### Computed effective electron mass and band gap of crystals that contain oxygen

We calculated effective electron mass and band gap for 12 crystals that contain oxygen. The method was PBE, and the program was FLEUR. These calculations start from structures already relaxed with r2SCAN. The mean atomic mass is not a result of the calculations. It follows from the formula.

| crystal | structure | mean atomic mass (u) | electron mass (mₑ) | band gap (eV) |
|---|---|---|---|---|
| Cs2AgAuO2 | C2/m | 100.4 | 1.027 | 1.5 |
| Y3BiSe2O4 | Amm2 | 69.8 | 0.926 | 1.7 |
| BaSrHf2O6 | I-42m | 67.8 | 0.597 | 4.0 |
| CaMoPb2O6 | Fm-3m | 64.6 | 0.697 | 1.8 |
| La2LuAlO6 | C2/m | 57.6 | 1.204 | 3.8 |
| BaZrO3 | cubic perovskite | 55.3 | 0.504 | 3.2 |
| InCuO2 | R-3m | 52.6 | 0.493 | 0.4 |
| ZrSO | half-Heusler | 46.4 | 0.470 | 1.2 |
| Zn2SnO4 | Pbam | 44.8 | 0.179 | 1.4 |
| ScInO3 | R32 | 41.6 | 0.357 | 2.9 |
| TiO2 | fluorite | 26.6 | 0.724 | 1.1 |
| MgO | rock salt | 20.2 | 0.352 | 4.9 |

As a tendency, a larger effective electron mass goes with a higher mean atomic mass. TiO2 and InCuO2 go against the tendency. The effective electron mass is larger for TiO2, at 0.724 mₑ against 0.493 mₑ. Its mean atomic mass is still lower, at 26.6 u against 52.6 u. La2LuAlO6 has the largest effective electron mass in the table, at 1.204 mₑ. Zn2SnO4 has the smallest, at 0.179 mₑ.